## Crystals that contain oxygen and their calculated minimum direct gap and volume per atom

The table below lists the minimum direct gap and volume per atom of 11 crystals that contain oxygen, all calculated with PBEsol in VASP 6.6.1.

| crystal | minimum direct gap (eV) | volume per atom (Å³) |
|---|---|---|
| SiC2O6 (C222) | 6.585 | 9.865 |
| AlGaIn2O6 (R-3) | 1.972 | 10.532 |
| SrMgTi2O6 (I-42m) | 2.231 | 10.945 |
| Li2TaNbO6 (P4/m) | 2.340 | 11.266 |
| Sc2ZnO4 (spinel) | 2.959 | 11.802 |
| MgHf2CdO6 (R3) | 3.690 | 12.091 |
| NaScSn2O6 (P4/mmm) | 2.310 | 12.613 |
| MoO3 (P2_1/c) | 1.335 | 13.391 |
| ZnSeO3 (Pbca) | 4.056 | 13.444 |
| HfSnPb2O6 (Amm2) | 2.330 | 13.864 |
| Ca2LaTaO6 (I4/m) | 3.552 | 14.309 |

The minimum direct gap is largest for SiC2O6, at 6.585 eV, and smallest for MoO3, at 1.335 eV. Across these entries, the volume per atom does not follow the minimum direct gap in any recognizable way.